For 18 crystals of space group Fmmm, the density and volume per atom were computed with PBE. The program used was the unnamed code. The table summarises the results. Unlike the other columns, the mean atomic mass does not come from the calculations but from the formula of each crystal.

```
crystal,mean atomic mass (u),density (g/cm³),volume per atom (Å³)
B,11,2.6,6.8
Fe,56,8.2,11.3
Cu,64,8.4,12.6
Si2C,23,2.9,13.2
NaB2,15,1.7,14.2
Pd,106,11.0,16.1
WC,98,10.0,16.3
Ti2W,93,9.3,16.7
Al,27,2.6,17.0
Ta2W,182,17.3,17.4
Ta4Al,150,14.0,17.8
Ag,108,9.9,18.1
BaMg2B2,42,3.8,18.3
Ge,73,6.2,19.5
Li,7,0.6,20.3
Mg3SeS2,36,2.1,28.5
BaSr2O2,69,2.8,41.2
Rb,85,1.5,93.5
```

Among these crystals, the density is highest for Ta2W and lowest for Li, with values of 17.3 g/cm³ and 0.6 g/cm³ respectively. There is a general tendency for the density to be higher where the mean atomic mass is higher. The tendency does not hold for every pair. Compare Rb and Si2C: Rb has the higher mean atomic mass (85 u against 23 u), while its density is lower (1.5 g/cm³ against 2.9 g/cm³). Why is Rb less dense than Si2C when its atoms are heavier? Its atoms take up more room (93.5 Å³ against 13.2 Å³), and since density is the mean atomic mass divided by the volume per atom, this is enough to give Rb the lower density.